### Results for crystals that contain ruthenium: Debye temperature, bulk modulus, maximum zone-centre phonon frequency without LO shift and elastic constant C33

Below are 8 crystals that contain ruthenium with their Debye temperature, bulk modulus, maximum zone-centre phonon frequency without LO shift and elastic constant C33. The values come from calculations with PET-OMat-S, run in UPET 0.3.1.

| crystal | elastic Debye temperature (K) | bulk modulus (GPa) | max. phonon at Γ, no LO shift (cm⁻¹) | C33 (GPa) |
|---|---|---|---|---|
| CoCuRu2 (P-6m2) | 459.3 | 211.52 | 280 | 368 |
| La2TiRuO6 (R-3) | 426.2 | 179.38 | 661 | 220 |
| Ta2NbRu3 (P4/mmm) | 311.2 | 223.30 | 191 | 303 |
| CoIrRu (I4mm) | 472.3 | 246.63 | 251 | 397 |
| RuWN (P4/nmm) | 460.0 | 324.96 | 681 | 474 |
| CoRhRu2 (P-6m2) | 468.6 | 251.86 | 266 | 467 |
| Zr2NiRuSi2 (R-3m) | 335.8 | 131.71 | 287 | 194 |
| YRu3Sn2 (P6/mmm) | 316.6 | 138.36 | 268 | 287 |

Where the elastic constant C33 is higher, the bulk modulus is mostly higher as well. Compare CoCuRu2 and Ta2NbRu3. The elastic constant C33 is higher for CoCuRu2 (368 GPa) than for Ta2NbRu3 (303 GPa). The bulk modulus is lower for CoCuRu2 (211.52 GPa) than for Ta2NbRu3 (223.30 GPa).

The elastic constant C33 is highest for RuWN (474 GPa) and lowest for Zr2NiRuSi2 (194 GPa). Crystals that contain cobalt, 3 of them, have a mean elastic constant C33 of 411 GPa. The remaining ones have a mean of 296 GPa.